## Calculated band gap, electron affinity, ionisation energy and surface energy of films with (11-20) faces

Listed below are 8 films with (11-20) faces together with their band gap, electron affinity, ionisation energy and surface energy. Each value is the result of a PBEsol calculation performed in GPAW 26.7.0 with local orbitals.

```
crystal            crystal structure    film  band gap (eV)  electron affinity (eV)  ionisation energy (eV)  surface energy (J/m²)
AlGa3Sb4(11-20)                 P3m1  10.8 Å            0.9                     3.8                     4.7                   0.53
ZnS(11-20)                  wurtzite   3.8 Å            3.4                     3.0                     6.3                   0.51
AlIn2SbAs2(11-20)               P3m1   8.7 Å            1.0                     3.8                     4.8                   0.58
Zn3SeS2(11-20)                  P3m1   7.7 Å            2.3                     3.7                     6.0                   0.56
CdS(11-20)                  wurtzite   4.1 Å            2.5                     3.7                     6.2                   0.44
Sn2SbBr(11-20)                 P-6m2   4.3 Å            0.3                     4.0                     4.3                   0.38
GeTe(11-20)                      R3m   4.2 Å            0.5                     3.9                     4.4                   0.35
AsP(11-20)                       R3m   5.4 Å            0.3                     4.7                     5.0                   0.79
```

There is a general tendency for the band gap to be smaller in crystals with a larger electron affinity. Dividing the table into the 3 crystals that contain sulfur and the remainder gives mean electron affinities of 3.5 eV and 4.0 eV, respectively.